Results for crystals of space group I422: lattice parameter a and density

The table below lists the lattice parameter a and density of 7 crystals of space group I422, all of which were calculated with PBE in the unnamed plane-wave code.

| crystal | a (Å) | density (g/cm³) |
|---|---|---|
| In4CuAg | 6.87 | 7.966 |
| In4NiAg | 6.79 | 8.200 |
| CsKSn4Cl10 | 8.17 | 3.299 |
| MnFeGe4 | 5.93 | 7.629 |
| Ta4BC | 5.68 | 15.435 |
| PtRhPb4 | 6.94 | 13.156 |
| ZnCdCu2F8 | 5.31 | 5.258 |

The largest lattice parameter a in the table belongs to CsKSn4Cl10 (8.17 Å), and the smallest to ZnCdCu2F8 (5.31 Å). Within this set, the density does not follow the lattice parameter a in any recognisable way. In4CuAg and PtRhPb4 have almost the same lattice parameter a (6.87 Å and 6.94 Å), yet their density differs clearly, at 7.966 g/cm³ and 13.156 g/cm³.